Each of the 7 point defects in crystals that contain tellurium in the table was calculated with rVV10 in the unnamed plane-wave code, and the columns give the defect formation energy, maximum gap near the Fermi level and maximum shift of a host atom that came out.

| crystal | crystal structure | defect | defect formation energy (eV) | max. gap near the Fermi level (eV) | max. shift of a host atom (Å) |
|---|---|---|---|---|---|
| WTeSe | Cm | Te vacancy (site 2 of 4), cell of 23 atoms | 2.603 | 0.260 | 0.15 |
| Ge4TeSe2S | Pm | Se vacancy (site 2 of 2), cell of 31 atoms | 2.227 | 0.355 | 0.49 |
| Ge4TeSeS2 | Pm | Se vacancy, cell of 31 atoms | 1.951 | 0.449 | 0.74 |
| GeBi2Te4 | R-3m | Ge interstitial, cell of 29 atoms | 1.783 | 0.465 | 0.26 |
| WMo3Te8 | Imm2 | W-on-Mo antisite (site 2 of 2), cell of 24 atoms | 0.626 | 0.723 | 0.01 |
| ScGe2SbTe5 | P3m1 | Ge-on-Sb antisite, cell of 36 atoms | -0.063 | 0.465 | 0.09 |
| W4Te3Se5 | Cm | Se-on-Te antisite (site 1 of 3), cell of 24 atoms | -0.738 | 0.862 | 0.05 |

The maximum gap near the Fermi level and the defect formation energy broadly run against each other here. Where the maximum gap near the Fermi level is larger, the defect formation energy is mostly lower. An example that breaks the trend is the W-on-Mo antisite in WMo3Te8, which has a larger maximum gap near the Fermi level than the Ge-on-Sb antisite in ScGe2SbTe5 (0.723 eV and 0.465 eV) but a defect formation energy that is higher (0.626 eV and -0.063 eV). The highest defect formation energy belongs to the Te vacancy in WTeSe (2.603 eV), the lowest defect formation energy to the Se-on-Te antisite in W4Te3Se5 (-0.738 eV).

The defects are neutral, and their energies refer to atoms exchanged with the pure elements.